**Computed mean nearest-neighbour distance, density and formation energy, crystals of space group Pm**

Below are 12 crystals of space group Pm with their mean nearest-neighbour distance, density and formation energy, all calculated with rVV10 using VASP.

| crystal | mean nearest-neighbour distance (Å) | density (g/cm³) | formation energy (eV/atom) |
|---|---|---|---|
| HfMoTe4 | 2.84 | 7.460 | -0.402 |
| ZrPtSb2Br2 | 2.70 | 6.971 | -0.636 |
| HfTiTe6 | 2.90 | 6.963 | -0.483 |
| Nb2WMoSe6S2 | 2.54 | 6.454 | -0.747 |
| HfTiSe6 | 2.60 | 6.258 | -0.861 |
| ThSe2S | 2.65 | 6.096 | -1.450 |
| HfTiO6 | 1.81 | 6.062 | -2.447 |
| Ge2SnPbSe4 | 2.73 | 5.968 | -0.361 |
| Ge4Te3S | 2.74 | 5.218 | -0.162 |
| Ga2TeSe | 2.55 | 4.990 | -0.426 |
| Nb2SO3 | 2.14 | 4.862 | -2.077 |
| HfTiS6 | 2.32 | 4.329 | -1.226 |

Ge4Te3S has the highest formation energy in the table, -0.162 eV/atom. HfTiO6 has the lowest formation energy, -2.447 eV/atom. Where the mean nearest-neighbour distance is larger, the formation energy tends to be higher as well. HfTiTe6 and Ge2SnPbSe4 go against it. Although the mean nearest-neighbour distance of HfTiTe6 (2.90 Å) is larger than that of Ge2SnPbSe4 (2.73 Å), its formation energy (-0.483 eV/atom) is lower than the -0.361 eV/atom of Ge2SnPbSe4. For the 4 crystals that contain tellurium, the mean formation energy is -0.368 eV/atom. For the rest it is -1.226 eV/atom.